**Table of shear modulus, density and lattice parameter c for crystals of space group P2_1 that contain oxygen**

The values below were calculated, not measured. They cover shear modulus, density and lattice parameter c for 11 crystals of space group P2_1 that contain oxygen and were obtained with PBEsol in the unnamed plane-wave code.

```
crystal  shear modulus (GPa)  density (g/cm³)  c (Å)
LuTaO4                    92            10.14   5.31
LaTaO4                    63             8.53   5.46
LuNbO4                    85             7.99   5.31
YTaO4                     87             7.89   5.34
ScTaO4                   100             7.46   5.20
YNbO4                     79             5.78   5.34
WMoO6                     52             5.65   7.60
NbAlO4                   110             5.21   5.12
ScNbO4                    93             5.19   5.19
SiGeN2O                   74             3.73   5.39
SiCO4                     67             2.92   6.20
```

A tendency showed between shear modulus and lattice parameter c: as one rose, the other mostly fell. YTaO4 and LuNbO4 did not fit the tendency. YTaO4 had the higher shear modulus, 87 GPa against 85 GPa, and still the larger lattice parameter c, 5.34 Å against 5.31 Å. Averaged over the 4 crystals that contain niobium, the shear modulus was 92 GPa. For the rest it was 76 GPa. In shear modulus, the table spanned 52 GPa (WMoO6) to 110 GPa (NbAlO4).